The table below holds the Fermi velocity, density of states near the Fermi level and formation energy for 6 crystals that contain phosphorus. All values are computed with PBEsol in GPAW.

| crystal | structure | mean Fermi velocity (×10⁵ m/s) | DOS within 0.2 eV of the Fermi level (states/eV per atom) | formation energy (eV/atom) |
|---|---|---|---|---|
| GaP | P4/mmm | 11.74 | 0.483 | 0.231 |
| RuPbAsP | P3m1 | 5.21 | 0.549 | 0.114 |
| AlInSbP | Pmm2 | 9.43 | 0.366 | 0.106 |
| NaP | P4/mmm | 10.92 | 0.266 | -0.087 |
| ZnSiP2 | P3m1 | 3.83 | 0.232 | -0.183 |
| Al2PN | R-3m | 8.22 | 0.207 | -0.504 |

Crystals with a higher density of states near the Fermi level mostly have a higher formation energy as well. Against this tendency, the formation energy of RuPbAsP (0.114 eV/atom) is lower than that of GaP (0.231 eV/atom), although RuPbAsP has a higher density of states near the Fermi level (0.549 states/eV per atom against 0.483 states/eV per atom). I find the highest formation energy for GaP (0.231 eV/atom) and the lowest formation energy for Al2PN (-0.504 eV/atom).